# Crystals that contain copper: longitudinal speed of sound, Young's modulus, density of states near the Fermi level and Fermi velocity

For 12 crystals that contain copper, longitudinal speed of sound, Young's modulus, density of states near the Fermi level and Fermi velocity were computed with Quantum ESPRESSO at the PBE level and are collected below.

| crystal | longitudinal speed of sound (km/s) | Young's modulus (GPa) | DOS within 0.2 eV of the Fermi level (states/eV per atom) | mean Fermi velocity (×10⁵ m/s) |
|---|---|---|---|---|
| CoCu (P4/nmm) | 5.40 | 184.36 | 0.9 | 3.5 |
| CuO (rock salt) | 5.66 | 90.33 | 0.8 | 4.5 |
| YCu (CsCl type) | 4.47 | 92.91 | 0.6 | 5.7 |
| CuPtSb (half-Heusler) | 3.39 | 15.61 | 0.5 | 8.2 |
| Al2CuAg (P2/m) | 4.78 | 81.64 | 0.3 | 8.9 |
| Al2CuPt (P2/m) | 4.90 | 144.09 | 0.3 | 7.3 |
| Al2CuAu (P2/m) | 4.11 | 75.99 | 0.3 | 9.3 |
| Al2CuRh (P4/mmm) | 5.93 | 170.58 | 0.3 | 7.2 |
| Al2Cu (antifluorite) | 6.47 | 138.13 | 0.3 | 11.4 |
| CuPbPF (P4/mmm) | 3.62 | 67.69 | 0.2 | 9.2 |
| CuGePF (P4/mmm) | 5.14 | 108.71 | 0.2 | 10.7 |
| CuSnPF (P4/mmm) | 4.59 | 89.80 | 0.2 | 11.7 |

A higher Young's modulus mostly goes with a higher longitudinal speed of sound, though not in every case. This does not hold for CoCu and Al2Cu: CoCu has the higher Young's modulus (184.36 GPa against 138.13 GPa), but its longitudinal speed of sound is lower (5.40 km/s against 6.47 km/s).